The table lists the maximum atomic spin moment, defect formation energy and maximum gap near the Fermi level of 6 point defects in crystals that contain lanthanum. All values come from calculations with PBEsol in Quantum ESPRESSO.

```
crystal    crystal structure                                      defect  max. spin moment of an atom (μB)  defect formation energy (eV)  max. gap near the Fermi level (eV)
La2O3                   Ia-3  La vacancy (site 1 of 2), cell of 39 atoms                               0.2                          13.1                                3.53
BaLaAlO4                I4mm                Al vacancy, cell of 34 atoms                               0.4                          10.8                                2.76
La2AlFeO6                R-3                La vacancy, cell of 39 atoms                               3.6                           8.5                                0.37
La2CrFeO6                R-3                La vacancy, cell of 29 atoms                               3.6                           7.8                                0.42
LaYTa2O8                  P2           Ta interstitial, cell of 25 atoms                               0.2                           4.4                                2.34
LaYH6O6                  P-6   H vacancy (site 2 of 2), cell of 27 atoms                               0.6                           2.9                                3.62
```

The defect formation energy and the maximum atomic spin moment show no clear relation in this table. At 13.1 eV, the defect formation energy of the La vacancy in La2O3 is the highest in the table. The lowest defect formation energy belongs to the H vacancy in LaYH6O6, with 2.9 eV.

Each defect is neutral, and its energy counts atoms as exchanged with the pure elements.